### Results for crystals that contain arsenic: densities of states near the Fermi level

Below are 12 crystals that contain arsenic. Their densities of states near the Fermi level come from calculations with PBE, run in CP2K 2026.2. The crystal structures were relaxed beforehand with PBEsol, a different method from the one used for these values. Keep in mind that the mean atomic mass is fixed by the formula. It is not an outcome of the calculations.

```
crystal,structure,DOS within 0.2 eV of the Fermi level (states/eV per atom),mean atomic mass (u)
InBAsN,R3m,0.03,53.64
GaB3Sb2As2,P3m1,0.05,61.94
Ga3As2N,P3m1,0.10,62.17
Li2Cd2AsN,R3m,0.10,54.60
AlIn2As2P5,R3m,0.14,56.13
InBAs2,P3m1,0.17,68.87
Ta5As4,I4/m,0.34,133.83
CaFe2As2,I4/mmm,0.49,60.32
BaRh2As2,I4/mmm,0.64,98.60
LaMnAs,P4/nmm,0.67,89.59
BaNi2As2,C2/m,0.70,80.91
In2WMoAs2,C2/m,0.72,109.88
```

The density of states near the Fermi level and the mean atomic mass tend to move together. A crystal with a higher density of states near the Fermi level usually has a higher mean atomic mass as well. Not every pair fits. Compare BaNi2As2 (density of states near the Fermi level 0.70 states/eV per atom, mean atomic mass 80.91 u) with Ta5As4 (density of states near the Fermi level 0.34 states/eV per atom, mean atomic mass 133.83 u). The density of states near the Fermi level is higher for BaNi2As2, and yet the mean atomic mass is lower. Of all the crystals here, In2WMoAs2 has the highest density of states near the Fermi level, with 0.72 states/eV per atom. The lowest density of states near the Fermi level is found for InBAsN, with 0.03 states/eV per atom.